### Calculated values of formation energy, Poisson's ratio and transverse speed of sound for crystals of space group C2 that contain sulfur

I ran PET-MAD-S 1.6 calculations in UPET for 10 crystals of space group C2 that contain sulfur, and the table gives the formation energy, Poisson's ratio and transverse speed of sound that came out of them. These calculations cannot tell us whether every one of these crystals can actually be made. Some are known only on paper.

\begin{tabular}{lrrr}
\hline
crystal & formation energy (eV/atom) & Poisson's ratio & transverse speed of sound (km/s) \\
\hline
Nb4P4Se3S & -0.863 & 0.2680 & 3.3 \\
AlInHgTe2S2 & -0.628 & 0.2721 & 1.8 \\
In2Au2SeS3 & -0.446 & 0.2722 & 1.4 \\
Ga3InCd2S8 & -0.827 & 0.2902 & 2.2 \\
Ga2Cu2Te3S & -0.425 & 0.2959 & 2.2 \\
GaIn3Cd2S8 & -0.788 & 0.2996 & 2.0 \\
Al2In2SeS5 & -0.923 & 0.3241 & 2.9 \\
Al2In2Se3S3 & -0.859 & 0.3323 & 2.5 \\
Cd4Hg2Te4SeS & -0.480 & 0.3590 & 1.4 \\
In2Ag2TeS3 & -0.522 & 0.3821 & 1.5 \\
\hline
\end{tabular}

A higher formation energy usually goes with a lower transverse speed of sound here. Ga2Cu2Te3S and In2Ag2TeS3 go against this: with -0.425 eV/atom against -0.522 eV/atom, Ga2Cu2Te3S has the higher formation energy, while its transverse speed of sound (2.2 km/s) is higher than that of In2Ag2TeS3 (1.5 km/s). Of all the crystals here, Ga2Cu2Te3S has the highest formation energy (-0.425 eV/atom), while Al2In2SeS5 has the lowest (-0.923 eV/atom). Of the crystals in the table, 4 contain tellurium. Their mean formation energy is -0.514 eV/atom, while the others average -0.784 eV/atom.